Table of net spin moments per atom for crystals that contain iron

Calculated net spin moments per atom for 8 crystals that contain iron. Method r2SCAN, program VASP. Relaxation was done separately, with PBEsol. Note on mean atomic mass: derived from the formula only.

```
crystal	structure	net moment per atom (μB)	mean atomic mass (u)
MnFePd6	Fm-3m	1.172	94
ZrGa2Fe2	I4/mmm	0.945	68
FeCoPt	I4mm	1.709	103
FeNi3	P2/m	1.244	58
FeNi3	R-3m	1.217	58
Fe3Co3Ni3PdPt2	Pm	1.445	85
Fe2NiPt	Pmm2	1.744	91
MnFePt2	Pmmm	0.000	125
```

Mean atomic mass and net spin moment per atom show no consistent trend here. Fe2NiPt has the largest net spin moment per atom in the table, 1.744 μB. MnFePt2 has the smallest, 0.000 μB.